### Results for the bulk modulus and density of states near the Fermi level of crystals of space group Pm-3m that contain boron

Calculations with r2SCAN in VASP 6.6.1 gave the bulk modulus and density of states near the Fermi level for 7 crystals of space group Pm-3m that contain boron, which are tabulated below.

| crystal | bulk modulus (GPa) | DOS within 0.2 eV of the Fermi level (states/eV per atom) |
|---|---|---|
| Ga3InB | 62 | 0.44 |
| LuB6 | 182 | 0.11 |
| YRh3B | 198 | 0.68 |
| EuB6 | 159 | 0.59 |
| YB6 | 180 | 0.12 |
| KB6 | 140 | 0.20 |
| LaB6 | 180 | 0.12 |

The highest bulk modulus in the table was found for YRh3B, at 198 GPa, and the lowest for Ga3InB, at 62 GPa. No clear relation between the bulk modulus and the density of states near the Fermi level was found in this table.